## Band gap, effective electron mass and effective hole mass of crystals of three elements

We calculated the band gap, effective electron mass and effective hole mass of 9 crystals of three elements. The method was PBE. The program was VASP. The results are collected in the table below. Before these calculations, the structures were relaxed. The method used for that step was PBEsol. The mean atomic mass is not a calculated result. It follows directly from the chemical formula.

<table>
<tr><th>crystal</th><th>structure</th><th>band gap (eV)</th><th>electron mass (mₑ)</th><th>hole mass (mₑ)</th><th>mean atomic mass (u)</th></tr>
<tr><td>Cu4SeO</td><td>P-43m</td><td>1.2</td><td>0.507</td><td>0.455</td><td>58.2</td></tr>
<tr><td>B3P2N</td><td>Cmc2_1</td><td>1.7</td><td>0.372</td><td>0.573</td><td>18.1</td></tr>
<tr><td>NaInS2</td><td>Pna2_1</td><td>2.2</td><td>0.298</td><td>0.770</td><td>50.5</td></tr>
<tr><td>Hf3N2O3</td><td>Cmcm</td><td>3.3</td><td>0.899</td><td>0.940</td><td>76.4</td></tr>
<tr><td>AlB4N5</td><td>R3m</td><td>2.7</td><td>0.513</td><td>0.987</td><td>14.0</td></tr>
<tr><td>VAg3O4</td><td>C2/c</td><td>0.9</td><td>1.292</td><td>1.131</td><td>54.8</td></tr>
<tr><td>Rb2GeSe3</td><td>C2/m</td><td>1.5</td><td>0.958</td><td>1.566</td><td>80.1</td></tr>
<tr><td>NbAg3O4</td><td>C2/c</td><td>1.0</td><td>1.848</td><td>1.571</td><td>60.1</td></tr>
<tr><td>SrMgO4</td><td>P2_1/c</td><td>2.8</td><td>1.192</td><td>2.646</td><td>29.3</td></tr>
</table>

A pattern appears when we sort by effective hole mass. As the effective hole mass becomes larger, the effective electron mass mostly becomes larger. Some crystals may break the pattern. Here is one exception. The effective hole mass of NaInS2 is 0.770 mₑ, and that of Cu4SeO is 0.455 mₑ. So NaInS2 has the larger effective hole mass. But the effective electron mass of NaInS2 is smaller: 0.298 mₑ, compared with 0.507 mₑ for Cu4SeO. Take the 5 crystals that contain oxygen. Their effective electron mass averages 1.148 mₑ. The other crystals average 0.535 mₑ.